Below are mean nearest-neighbour distance and surface energy for 13 films that contain sulfur. They come from calculations with PET-MAD-S 1.6, carried out in UPET.

```
crystal	crystal structure	film	mean nearest-neighbour distance (Å)	surface energy (J/m²)
ReTeS(001)	F-43m	10.2 Å	2.4476	0.590
Pb3SeS2(100)	C2/m	12.9 Å	2.8072	0.300
OsS2(100)	Pnnm	18.0 Å	2.2834	2.075
Na2PS3(110)	C2/m	5.6 Å	2.2797	0.211
SnPb2TeS2(11-20)	P3m1	6.5 Å	2.7030	0.463
Zr2S(11-20)	CdI2 type	14.1 Å	2.5597	1.800
NaS(10-10)	P-62m	17.7 Å	2.4732	0.520
Cd2HgSeS2(010)	Cm	8.3 Å	2.5052	0.339
Na3AsS4(001)	I-43m	17.5 Å	2.4357	0.305
CdPb2S3(100)	Immm	8.0 Å	2.5729	0.411
Cd3Se2S(100)	Imm2	6.5 Å	2.5345	0.431
BaS(001)	rock salt	16.1 Å	3.1540	0.383
Zn5SeS4(100)	Imm2	7.7 Å	2.2878	0.505
```

Knowing the mean nearest-neighbour distance of a crystal here says little about its surface energy. A pair close in mean nearest-neighbour distance but not in surface energy is Zr2S(11-20) and CdPb2S3(100): mean nearest-neighbour distance 2.5597 Å and 2.5729 Å, surface energy 1.800 J/m² and 0.411 J/m². The largest mean nearest-neighbour distance in the table belongs to BaS(001) (3.1540 Å), the smallest to Na2PS3(110) (2.2797 Å).